# Crystals that contain molybdenum: elastic constant C11, elastic constant C12 and maximum zone-centre phonon frequency without LO shift

Here we collect 11 crystals that contain molybdenum. For each, the elastic constant C11, elastic constant C12 and maximum zone-centre phonon frequency without LO shift were calculated with SevenNet-l3i5, using SevenNet 0.13.0.

```
crystal	structure	C11 (GPa)	C12 (GPa)	max. phonon at Γ, no LO shift (cm⁻¹)
TaVMoC3	P3m1	453	235.29	625
TaMo2N3	P-3m1	27	909.27	541
HfMo2N3	P-3m1	420	254.08	540
TaMoSiC	R3m	254	106.04	490
Co2NiMoSi8	R3m	196	153.87	440
AlCo6Mo	P-6m2	292	205.36	361
Fe5Mo3	Im-3m	286	208.71	285
NbCo6Mo	P-6m2	308	223.04	269
TiCoAuMo	P4mm	198	158.08	265
Ti2RuMo	P4/mmm	265	151.41	260
WMoN2	P4/mmm	290	476.07	216
```

The maximum zone-centre phonon frequency without LO shift ranges from 216 cm⁻¹ for WMoN2 up to 625 cm⁻¹ for TaVMoC3. Knowing the maximum zone-centre phonon frequency without LO shift of a crystal here tells us little about its elastic constant C12.

Calculations of this kind do not tell us whether all of these crystals can actually be made. Some of them exist only on paper.